### Crystals of space group P4/mmm that contain molybdenum compared by Drude plasma energies

VASP calculations with PBE gave the Drude plasma energies of the 9 crystals of space group P4/mmm that contain molybdenum in the table. The mean atomic mass follows directly from each formula and is not an output of the calculations.

```
crystal	Drude plasma energy (eV)	mean atomic mass (u)
Al2Mo	3.80	50.0
TiAl2Mo	4.24	49.4
AlCo2Mo	4.54	60.2
FeMo	5.00	75.9
AlCuMo2	5.91	70.6
NiMo	6.73	77.3
TiMo	6.87	71.9
TiTaMo2	7.52	105.2
NbMo	8.13	94.4
```

- On the whole, the mean atomic mass is higher for crystals whose Drude plasma energy is higher.
- The tendency fails for TiAl2Mo compared with Al2Mo. Its Drude plasma energy is higher (4.24 eV against 3.80 eV), but its mean atomic mass is lower (49.4 u against 50.0 u).
- The 4 crystals that contain aluminium have a mean Drude plasma energy of 4.62 eV, the others one of 6.85 eV.